## Calculated change in volume per atom, distance to the site's neighbours and density of states near the Fermi level for point defects in crystals that contain nitrogen

I calculated the change in volume per atom, distance to the site's neighbours and density of states near the Fermi level for 20 point defects in crystals that contain nitrogen with r2SCAN, using VASP 6.6.1, and put the results in the table below.

| crystal | crystal structure | defect | change in volume (%) | mean distance to neighbours (Å) | DOS within 0.4 eV of the Fermi level (states/eV per atom) |
|---|---|---|---|---|---|
| ZrTiCN | R3m | 14.3% Sn | 2.02 | 2.26 | 0.29 |
| ZrNb2CN2 | Immm | Ti-doped, cell of 30 atoms | -1.47 | 2.20 | 0.37 |
| YIn3N4 | Pm-3m | 25% C | 2.13 | 2.38 | 0.36 |
| Ta2VN3 | P-6 | 8.33% Hf | 0.47 | 2.18 | 0.17 |
| Ti2CN | R-3m | 25% Pb | 19.00 | 2.68 | 0.12 |
| ZrMoN2 | P-6 | 11.1% Pb | 1.44 | 2.36 | 0.25 |
| Ta3Nb5N8 | P3m1 | 4.17% O | 0.09 | 2.26 | 0.07 |
| Nb2VN3 | P-6m2 | 8.33% Ta | 0.00 | 2.20 | 0.17 |
| Ta2NbN3 | P-6 | Hf-doped, cell of 36 atoms | 0.35 | 2.08 | 0.09 |
| Hf3CN2 | P-3m1 | S-doped, cell of 24 atoms | 3.91 | 2.47 | 0.24 |
| V2CN | P4/mmm | B-doped, cell of 32 atoms | 0.48 | 2.11 | 0.65 |
| ZrHfN2 | Pm | 16.7% C | 1.33 | 2.27 | 0.28 |
| TaNbN2 | P-3m1 | 16.7% O | 0.22 | 2.31 | 0.33 |
| TaNb2N3 | Pmn2_1 | 16.7% S | 7.04 | 2.38 | 0.19 |
| TiNbCN | R3m | 25% Cl | 6.70 | 2.43 | 0.41 |
| Hf3TiN4 | Cmmm | 16.7% W | -1.60 | 2.25 | 0.31 |
| Ta3W3N4 | P4mm | 12.5% O | 0.20 | 2.23 | 0.29 |
| TaNbCN | Pmm2 | 25% P | 6.61 | 2.49 | 0.34 |
| TiNb3C2N2 | P3m1 | 16.7% Hf | 1.24 | 2.29 | 0.50 |
| TiTaCN | R3m | 25% O | 0.78 | 2.30 | 0.30 |

There is a general tendency for the change in volume per atom to be larger where the distance to the site's neighbours is larger, with some exceptions. Hf3TiN4 with 16.7% W doesn't fit that tendency. Its distance to the site's neighbours is larger than that of Hf-doped Ta2NbN3 (2.25 Å against 2.08 Å), yet its change in volume per atom is smaller (-1.60 % against 0.35 %). Likewise for Ta3Nb5N8 with 4.17% O and B-doped V2CN, the distance to the site's neighbours is larger for Ta3Nb5N8 with 4.17% O (2.26 Å, compared with 2.11 Å for B-doped V2CN), and still the change in volume per atom of Ta3Nb5N8 with 4.17% O is smaller (0.09 %, compared with 0.48 %). Of all the crystals listed, Ti2CN with 25% Pb has the largest change in volume per atom and Hf3TiN4 with 16.7% W the smallest change in volume per atom: 19.00 % and -1.60 %, respectively.